This table collects 8 crystals of space group P6/mmm together with their density and volume per atom. The values come from calculations with PBE, run in VASP. Unlike the other columns, the mean atomic mass is not calculated from the crystal structure but from the formula alone.

| crystal | density (g/cm³) | volume per atom (Å³) | mean atomic mass (u) |
|---|---|---|---|
| RbAl2O3 | 4.252 | 12.20 | 31 |
| ZnSb2O | 5.952 | 22.66 | 81 |
| CaLu2Pd3C3 | 6.115 | 22.49 | 83 |
| NaAl2 | 1.999 | 21.31 | 26 |
| TiPb2 | 9.875 | 25.91 | 154 |
| Li4HN | 0.773 | 15.31 | 7 |
| KSr3Mg | 1.486 | 72.94 | 65 |
| SnF3 | 4.019 | 18.15 | 44 |

The volume per atom runs from 12.20 Å³ for RbAl2O3 up to 72.94 Å³ for KSr3Mg. Crystals with a higher mean atomic mass mostly have a larger volume per atom as well. Here is one case that does not fit: the mean atomic mass is 83 u for CaLu2Pd3C3 and 65 u for KSr3Mg, while the volume per atom is 22.49 Å³ for CaLu2Pd3C3 and 72.94 Å³ for KSr3Mg, so CaLu2Pd3C3 has the smaller volume per atom of the two.